### Net spin moments per atom of crystals that contain iron

Tabulated are calculated net spin moments per atom (WC, FLEUR MaX-R8.1) for 19 crystals that contain iron. The underlying crystal structures were obtained by relaxation with PBEsol. Mean atomic masses are taken from the formulas rather than computed.

\begin{tabular}{lrrr}
\hline
crystal & structure & net moment per atom (μB) & mean atomic mass (u) \\
\hline
FeCo2Ni & P2/m & 1.6 & 58.1 \\
FeRu2Pb & Heusler & 1.0 & 116.3 \\
Fe3Co4Pd4Pt & Pmm2 & 1.4 & 85.3 \\
Fe2Ni & I4/mmm & 1.8 & 56.8 \\
Fe2CoNi4Pd & P4/mmm & 1.3 & 64.0 \\
Fe2C & Pnnm & 1.0 & 41.2 \\
Zr2FeNi3 & R-3m & 0.1 & 69.1 \\
Fe3CoNi5Pt3 & Pmmm & 1.2 & 92.1 \\
FeCo & CsCl type & 2.2 & 57.4 \\
FeCoPd & Imm2 & 1.6 & 73.7 \\
FeCoB2 & Amm2 & 0.2 & 34.1 \\
FeNi5 & Pmmm & 0.9 & 58.2 \\
MnFeCo & I4mm & 2.0 & 56.6 \\
Fe2Ni & cubic Laves & 1.5 & 56.8 \\
Fe7W & Im-3m & 1.7 & 71.8 \\
Al3Fe2 & I4/mmm & 0.0 & 38.5 \\
Li4ZnFeO4 & P-3m1 & 0.4 & 21.3 \\
FeNi2Pd & R3m & 1.1 & 69.9 \\
MnFe3 & P4/mmm & 1.8 & 55.6 \\
\hline
\end{tabular}

- The net spin moment per atom appears unrelated to the mean atomic mass within this set.
- Extremes of net spin moment per atom: FeCo at 2.2 μB and Al3Fe2 at 0.0 μB.
- Despite similar mean atomic masses, 57.4 u and 58.2 u, the net spin moment per atom of FeCo (2.2 μB) differs clearly from that of FeNi5 (0.9 μB).